Table of volume per atom and band gap for crystals of space group P321

For 8 crystals of space group P321, the volume per atom and band gap were calculated at the PBE level using VASP 6.6.1. The results are collected in the following table. The mean atomic mass follows from the formula alone and is not computed.

| crystal | volume per atom (Å³) | mean atomic mass (u) | band gap (eV) |
|---|---|---|---|
| TaNbN2 | 11.659 | 75 | 0.0 |
| Cs3Sb2Cl9 | 35.855 | 69 | 2.4 |
| ZrTiO2 | 11.847 | 43 | 0.0 |
| ZrSiO4 | 20.730 | 31 | 4.7 |
| Ba3Zn3As2TeO14 | 15.735 | 48 | 2.4 |
| TiSiO4 | 19.102 | 23 | 3.5 |
| Zn3Cu5Au4 | 14.806 | 108 | 0.0 |
| SiGeO4 | 17.220 | 27 | 3.7 |

The largest volume per atom in the table belongs to Cs3Sb2Cl9, with 35.855 Å³. The smallest belongs to TaNbN2, with 11.659 Å³. As a rule, though not without exception, a crystal with a larger volume per atom also has a larger band gap. An exception: Cs3Sb2Cl9 has a larger volume per atom than SiGeO4 (35.855 Å³ and 17.220 Å³), but the band gap of Cs3Sb2Cl9, 2.4 eV, is smaller than that of SiGeO4, 3.7 eV.

The volumes from PBE are usually slightly above measured values, which makes the densities slightly too low.